Here 9 point defects in crystals that contain iron are listed with substitution energy and distance to the site's neighbours. These values were calculated in VASP with r2SCAN.

| crystal | crystal structure | defect | substitution energy (eV) | mean distance to neighbours (Å) |
|---|---|---|---|---|
| GaFe | CsCl type | Si-doped, cell of 32 atoms | -0.3 | 2.38 |
| FeSi | CsCl type | Ge-doped, cell of 32 atoms | 1.4 | 2.39 |
| TiFe4Si3 | P4/mmm | Sb-doped, cell of 32 atoms | 3.7 | 2.46 |
| BaAl9Fe2 | P6/mmm | Ni-doped, cell of 24 atoms | -1.3 | 2.48 |
| Fe2B | I4/mcm | Co-doped, cell of 24 atoms | 0.0 | 2.50 |
| GaFe3 | Fm-3m | Ge-doped, cell of 32 atoms | 0.2 | 2.50 |
| FeNi3 | Cu3Au type | Au-doped, cell of 32 atoms | 0.8 | 2.57 |
| Zr6FeTe2 | P-62m | Se-doped, cell of 27 atoms | -0.6 | 2.93 |
| BaFe2AsP | I4mm | Cs-doped, cell of 25 atoms | 1.9 | 3.70 |

The distance to the site's neighbours ranges from 2.38 Å for Si-doped GaFe to 3.70 Å for Cs-doped BaFe2AsP. Sorting the table by the substitution energy does not bring the distances to the site's neighbours into any clear order.

The energies are for neutral defects. Exchange of atoms is with the pure elements.